**A comparison of ionisation energy and minimum direct gap across films that contain indium**

Listed below are the ionisation energy and minimum direct gap of 9 films that contain indium, each of them calculated at the HSE03 level with VASP 6.6.1. The geometries were not relaxed anew here, but taken from an earlier relaxation with r2SCAN.

```json
[
  {"crystal": "GaIn2Sb3(010)", "crystal structure": "Imm2", "film": "13.5 Å", "ionisation energy (eV)": 4.7, "minimum direct gap (eV)": 0.82},
  {"crystal": "Ga2InAs3(010)", "crystal structure": "Imm2", "film": "12.5 Å", "ionisation energy (eV)": 5.2, "minimum direct gap (eV)": 1.31},
  {"crystal": "Al2InSb3(010)", "crystal structure": "Imm2", "film": "13.3 Å", "ionisation energy (eV)": 5.0, "minimum direct gap (eV)": 1.61},
  {"crystal": "Al2In3As5(11-20)", "crystal structure": "R3m", "film": "8.4 Å", "ionisation energy (eV)": 5.4, "minimum direct gap (eV)": 1.69},
  {"crystal": "InSb(11-20)", "crystal structure": "wurtzite", "film": "4.6 Å", "ionisation energy (eV)": 5.3, "minimum direct gap (eV)": 1.82},
  {"crystal": "In5Sb3P2(100)", "crystal structure": "Imm2", "film": "4.4 Å", "ionisation energy (eV)": 5.3, "minimum direct gap (eV)": 1.92},
  {"crystal": "GaIn2SbAs2(100)", "crystal structure": "Imm2", "film": "4.3 Å", "ionisation energy (eV)": 5.3, "minimum direct gap (eV)": 2.03},
  {"crystal": "Al3GaInP5(11-20)", "crystal structure": "R3m", "film": "7.8 Å", "ionisation energy (eV)": 5.9, "minimum direct gap (eV)": 2.13},
  {"crystal": "AlGaIn3P5(11-20)", "crystal structure": "R3m", "film": "8.1 Å", "ionisation energy (eV)": 5.7, "minimum direct gap (eV)": 2.17}
]
```

Within this set, AlGaIn3P5(11-20) has the largest minimum direct gap, at 2.17 eV, whereas GaIn2Sb3(010) has the smallest minimum direct gap, at 0.82 eV. Looking across the table, the ionisation energy is mostly higher where the minimum direct gap is larger, even if this does not hold for every pair of crystals. The comparison between In5Sb3P2(100) and Al2In3As5(11-20) does not fit this picture. The minimum direct gap of In5Sb3P2(100) is 1.92 eV, larger than the 1.69 eV of Al2In3As5(11-20), but the ionisation energy of In5Sb3P2(100) is lower, at 5.3 eV compared with 5.4 eV. The mean minimum direct gap is 2.07 eV among the 3 crystals that contain phosphorus and 1.55 eV among those that do not.